The mean nearest-neighbour distance, entropy at 298 K and bulk modulus of crystals that contain caesium

For 12 crystals that contain caesium, the mean nearest-neighbour distance, entropy at 298 K and bulk modulus were calculated with PET-OMAD-S using UPET 0.3.1, and the results are gathered in the following table.

| crystal | mean nearest-neighbour distance (Å) | entropy at 298 K (J/(K·mol of atoms)) | bulk modulus (GPa) |
|---|---|---|---|
| CsRb2I3 (P-3m1) | 3.79 | 60.28 | 12 |
| CsBr (rock salt) | 3.59 | 58.95 | 12 |
| CsK3Br4 (Pm-3m) | 3.39 | 53.27 | 13 |
| CsYTe2 (R-3m) | 3.24 | 48.45 | 28 |
| CsK3Cl4 (Pm-3m) | 3.24 | 47.06 | 18 |
| CsF (rock salt) | 2.97 | 47.08 | 26 |
| CsYS2 (R-3m) | 2.91 | 36.32 | 44 |
| CsLuS2 (R-3m) | 2.88 | 40.88 | 41 |
| CsInSe2 (I4/mcm) | 2.86 | 46.27 | 19 |
| CsK3F4 (Pm-3m) | 2.77 | 40.27 | 28 |
| Cs2HgO2 (I4/mmm) | 2.31 | 44.11 | 24 |
| CsRb3Pd2C4 (Cm) | 2.17 | 37.11 | 33 |

Within this set, CsRb2I3 has the highest entropy at 298 K, at 60.28 J/(K·mol of atoms), whereas CsYS2 has the lowest entropy at 298 K, at 36.32 J/(K·mol of atoms). On the whole, crystals with a larger mean nearest-neighbour distance also tend to have a higher entropy at 298 K, although the tendency is not without exceptions. The comparison between CsYS2 and Cs2HgO2 does not fit this picture. The mean nearest-neighbour distance of CsYS2 is 2.91 Å, larger than the 2.31 Å of Cs2HgO2, but the entropy at 298 K of CsYS2 is lower, at 36.32 J/(K·mol of atoms) compared with 44.11 J/(K·mol of atoms).